Below are the density of states near the Fermi level and work function of 8 films that contain copper. The values come from PBE+D3(BJ) calculations done in CP2K, not from measurement. Before these calculations, the structures had been relaxed with PBE.

```
crystal          crystal structure                   film  DOS within 0.2 eV of the Fermi level (states/eV per atom)  work function (eV)
LaAl3Cu(100)                  I4mm                  6.5 Å                                                      0.615                 3.8
CuAuSn4Bi4(100)                 C2                  9.9 Å                                                      0.384                 3.8
CuSe2(100)                    Pnnm                 12.7 Å                                                      0.512                 5.0
Cu2GeSe3(100)                 Imm2                  6.1 Å                                                      0.394                 5.1
MgAl2Cu(001)                  Cmcm                  7.1 Å                                                      0.368                 4.2
LuInCu2(110)               Heusler                  7.0 Å                                                      0.605                 3.9
BaCu(10-10)               P6_3/mmc                 11.6 Å                                                      0.741                 2.6
CuO(101)                         –  8 Å, O at the surface                                                      0.691                 5.5
```

The highest density of states near the Fermi level belongs to BaCu(10-10), at 0.741 states/eV per atom. The lowest belongs to MgAl2Cu(001), at 0.368 states/eV per atom. For these crystals, knowing the work function tells you little about the density of states near the Fermi level.